For 10 films that contain tellurium, the ionisation energy and minimum direct gap were calculated with PBE+D3(BJ) using SIESTA, and the results are given below. These calculations started from structures that had already been relaxed with PBE.

| crystal | crystal structure | film | ionisation energy (eV) | minimum direct gap (eV) |
|---|---|---|---|---|
| Sb4Te5Se(010) | Cm | 8.5 Å | 4.841 | 1.0 |
| B2Te5(100) | I4/m | 12.0 Å | 4.971 | 0.7 |
| Ga2TeS2(100) | I4_1md | 14.5 Å | 5.210 | 1.8 |
| ZnCd2Te3(100) | I-4m2 | 9.1 Å | 5.252 | 1.6 |
| LiInTe2(11-20) | P3m1 | 6.9 Å | 5.308 | 1.3 |
| ZnCdTe2(11-20) | P3m1 | 9.0 Å | 5.336 | 1.9 |
| MgHgTeSe(11-20) | R3m | 9.0 Å | 5.406 | 1.6 |
| BeCdTeSe(11-20) | P3m1 | 10.4 Å | 5.549 | 1.8 |
| Zn4CdTeS4(11-20) | R3m | 8.0 Å | 5.559 | 1.9 |
| Mg2ZnTe2S(11-20) | P3m1 | 6.5 Å | 5.565 | 2.2 |

Crystals with a higher ionisation energy mostly had a larger minimum direct gap as well. LiInTe2(11-20) was an exception when compared with Ga2TeS2(100). Its ionisation energy was higher, 5.308 eV against 5.210 eV, and yet its minimum direct gap was smaller, 1.3 eV against 1.8 eV.